The values below were calculated, not measured. They cover volume per atom, minimum direct gap and density for 7 crystals that contain molybdenum and were obtained with PBEsol in VASP.

```
crystal           volume per atom (Å³)  minimum direct gap (eV)  density (g/cm³)
LiLaMo2O8 (I-4)                 13.100                    3.481              4.9
MoTeO6 (P4/mbm)                 13.012                    0.324              5.1
TaVMoO8 (Cm)                    13.250                    1.531              5.2
CrW2MoO12 (Imm2)                13.634                    0.394              5.4
WMoO6 (P42_12)                  13.480                    0.458              5.8
Ba2CaMoO6 (I4/m)                14.484                    2.269              5.8
W3MoO12 (Cm)                    13.956                    1.079              6.2
```

The volume per atom ranged from 13.012 Å³ for MoTeO6 to 14.484 Å³ for Ba2CaMoO6. A tendency showed between volume per atom and density: the two mostly rose together. The comparison of LiLaMo2O8 with MoTeO6 ran the other way. With 13.100 Å³ against 13.012 Å³, LiLaMo2O8 had the larger volume per atom, yet its density of 4.9 g/cm³ was lower than the 5.1 g/cm³ of MoTeO6. Mean atomic mass (u) divided by volume per atom (Å³), times 1.6605, gave the density in g/cm³.